### Gap between filled and empty levels and maximum atomic spin moment of point defects in crystals that contain yttrium

Below are gap between filled and empty levels and maximum atomic spin moment of 19 point defects in crystals that contain yttrium. All values were calculated in VASP 6.6.1 with HSE06. Geometries come from a prior relaxation with r2SCAN.

| crystal | crystal structure | defect | gap between filled and empty levels (eV) | max. spin moment of an atom (μB) |
|---|---|---|---|---|
| YAl3B4O12 | R32 | Zn-doped, cell of 40 atoms | 0.36 | 0.215 |
| YVO4 | I4_1/amd | Ru-doped, cell of 36 atoms | 1.80 | 0.693 |
| YAlO3 | Pnma | 4.17% P | 1.85 | 0.332 |
| YN | rock salt | Si-doped, cell of 54 atoms | 0.00 | 0.221 |
| YScAlInN4 | P2/m | Sc vacancy, cell of 31 atoms | 0.00 | 0.349 |
| LaY2Sc3O9 | Cm | Ca-doped, cell of 30 atoms | 1.36 | 0.615 |
| YTaO4 | P2/c | Y-on-Ta antisite, cell of 24 atoms | 1.95 | 0.580 |
| LaYO3 | P3m1 | Y vacancy, cell of 29 atoms | 1.47 | 0.668 |
| LaYH6O6 | P-6 | H vacancy (site 2 of 2), cell of 27 atoms | 2.55 | 0.720 |
| YScO3 | R32 | F-doped, cell of 30 atoms | 0.00 | 0.174 |
| Y3InN4 | R-3m | Cd-doped, cell of 32 atoms | 0.00 | 0.135 |
| NaYS2 | R-3m | Y vacancy, cell of 27 atoms | 0.00 | 0.286 |
| YCuO2 | R-3m | Co-doped, cell of 28 atoms | 2.98 | 2.028 |
| YSc2InN4 | I4/mmm | Y vacancy, cell of 31 atoms | 0.00 | 0.360 |
| KYS2 | R-3m | P-doped, cell of 52 atoms | 1.09 | 0.307 |
| Y2Si2O7 | C2/m | 25% Ga | 1.11 | 0.630 |
| Y3ScO6 | R3 | Ba-doped, cell of 30 atoms | 0.35 | 0.245 |
| YGa2InN4 | I-4 | Ca-doped, cell of 32 atoms | 0.00 | 0.177 |
| YClO | P4/nmm | Li interstitial, cell of 25 atoms | 0.26 | 0.102 |

In most cases a crystal with a larger maximum atomic spin moment also has a larger gap between filled and empty levels. The Sc vacancy in YScAlInN4 is an exception: its maximum atomic spin moment is larger than that of Zn-doped YAl3B4O12 (0.349 μB against 0.215 μB), yet its gap between filled and empty levels is smaller (0.00 eV against 0.36 eV). Likewise, the Y vacancy in YSc2InN4 has a larger maximum atomic spin moment than Ba-doped Y3ScO6 (0.360 μB against 0.245 μB), and its gap between filled and empty levels (0.00 eV) is nonetheless smaller than that of Ba-doped Y3ScO6 (0.35 eV). Averaged over the 5 crystals that contain nitrogen, the gap between filled and empty levels is 0.00 eV. Over the others it is 1.22 eV.